In the following table, 19 crystals that contain titanium are compared by their net spin moment per atom and volume per atom, as calculated with rev-vdW-DF2 in VASP 6.6.1.

| crystal | structure | net moment per atom (μB) | volume per atom (Å³) |
|---|---|---|---|
| TiFeCl6 | R3 | 0.500 | 22.5 |
| TiCrCl6 | C2 | 0.500 | 23.1 |
| TiCrCl6 | R3 | 0.500 | 22.9 |
| TiZn2 | cubic Laves | 0.364 | 14.9 |
| TiSiSnC | Pmm2 | 0.268 | 17.4 |
| TiCl3 | R-3 | 0.250 | 22.4 |
| TiNiCl6 | R3 | 0.250 | 22.1 |
| TiCl3 | P-31m | 0.250 | 22.3 |
| TiPtMoSe6 | R3 | 0.215 | 21.6 |
| HfTiVTe2S4 | Cm | 0.207 | 22.3 |
| TiV2S6 | P-31m | 0.120 | 17.3 |
| Ti2VSe4S2 | P3m1 | 0.108 | 20.0 |
| Ti2Si3Sn2C3 | R3m | 0.075 | 15.5 |
| ZrTiCl6 | P-31m | 0.071 | 24.9 |
| TiTe2 | Pa-3 | 0.062 | 26.3 |
| TiMoTe2S2 | P-6m2 | 0.035 | 21.5 |
| TiReTe4 | P-6m2 | 0.021 | 26.3 |
| TiSi5SnC5 | P3m1 | 0.018 | 12.4 |
| TiSbO3 | P4mm | 0.000 | 13.1 |

Knowing the volume per atom of a crystal in this table gives little indication of its net spin moment per atom. Although the volume per atom of TiFeCl6 (22.5 Å³) is close to that of TiNiCl6 (22.1 Å³), the two crystals differ markedly in net spin moment per atom, with 0.500 μB and 0.250 μB.